## How sheets that contain sulfur compare in layer spacing, minimum direct gap and mean nearest-neighbour distance

The table below lists the layer spacing, minimum direct gap and mean nearest-neighbour distance of 12 sheets that contain sulfur, all calculated with r2SCAN+D3(BJ) in GPAW 26.7.0.

<table>
<tr><th>crystal</th><th>form</th><th>layer spacing (Å)</th><th>minimum direct gap (eV)</th><th>mean nearest-neighbour distance (Å)</th></tr>
<tr><td>GeSeS</td><td>2 layers</td><td>6.02</td><td>0.78</td><td>2.46</td></tr>
<tr><td>SrBiS2F</td><td>2 layers</td><td>14.00</td><td>0.89</td><td>2.55</td></tr>
<tr><td>Bi2S3</td><td>parallel, S over a deeper S</td><td>9.38</td><td>1.12</td><td>2.77</td></tr>
<tr><td>Hf2SeS3</td><td>2 layers</td><td>6.01</td><td>1.28</td><td>2.56</td></tr>
<tr><td>SnSeS</td><td>parallel, S over Se</td><td>6.84</td><td>1.43</td><td>2.62</td></tr>
<tr><td>MoSeS</td><td>4 layers</td><td>6.35</td><td>1.52</td><td>2.45</td></tr>
<tr><td>W3MoSeS7</td><td>2 layers</td><td>6.28</td><td>1.58</td><td>2.41</td></tr>
<tr><td>Ga2In2SeS3</td><td>2 layers</td><td>8.08</td><td>1.97</td><td>2.39</td></tr>
<tr><td>GeS2</td><td>2 layers</td><td>5.55</td><td>1.99</td><td>2.24</td></tr>
<tr><td>HfS2</td><td>3 layers</td><td>5.89</td><td>2.30</td><td>2.54</td></tr>
<tr><td>GaS</td><td>turned 180°, S over Ga</td><td>7.81</td><td>2.78</td><td>2.34</td></tr>
<tr><td>Al2SeS</td><td>parallel, Se over Al</td><td>8.09</td><td>2.91</td><td>2.38</td></tr>
</table>

No other crystal in the table reaches the minimum direct gap of Al2SeS, 2.91 eV, and none falls below that of GeSeS, 0.78 eV. A larger minimum direct gap generally goes with a smaller mean nearest-neighbour distance here, although individual crystals may not follow it. SnSeS and GeSeS do not fit the pattern. The minimum direct gap of SnSeS, 1.43 eV, is larger than that of GeSeS, 0.78 eV, but its mean nearest-neighbour distance is larger: 2.62 Å versus 2.46 Å. HfS2 and W3MoSeS7 also go against the trend: HfS2 has the larger minimum direct gap, 2.30 eV against 1.58 eV, yet its mean nearest-neighbour distance is larger than that of W3MoSeS7, 2.54 Å against 2.41 Å.